## Table of minimum direct gaps for crystals that contain indium

This page collects 13 crystals that contain indium together with their minimum direct gaps, which we calculated with HSE06@PBE using GPAW 26.7.0. Before these calculations, all structures were relaxed with PBE+D3(BJ). While the other values are calculated, the mean atomic mass is read off from the composition given by the formula.

```
crystal             minimum direct gap (eV)  mean atomic mass (u)
GaIn5Se5S (P3m1)                       0.83                    89
In2TeSe (Cm)                           0.69                   109
Al2InBN4 (Amm2)                        1.27                    29
InAuCl4 (C2/m)                         2.00                    76
AlInO3 (R3m)                           2.08                    38
GaInTe2 (P6_3mc)                       0.80                   110
InTe (C2/m)                            0.60                   121
In2SeS (P2_1/m)                        1.84                    85
InAgI4 (P2/m)                          1.70                   122
GaInSeS (Cm)                           1.41                    74
Al2GaInN4 (Pmm2)                       1.84                    37
InB5N6 (R32)                           4.59                    21
Ga6In2TeSe7 (P3m1)                     1.01                    83
```

The minimum direct gap and the mean atomic mass broadly move in opposite directions here, with a larger minimum direct gap typically paired with a lower mean atomic mass. InAuCl4 and Al2InBN4 break the pattern: InAuCl4 has the larger minimum direct gap of the two (2.00 eV versus 1.27 eV), and still its mean atomic mass (76 u) is higher than that of Al2InBN4 (29 u). InB5N6 shows the largest minimum direct gap in this set, 4.59 eV, and InTe the smallest, 0.60 eV. Splitting the table helps here: the 3 crystals that contain nitrogen reach a mean minimum direct gap of 2.57 eV, and the remaining ones 1.30 eV.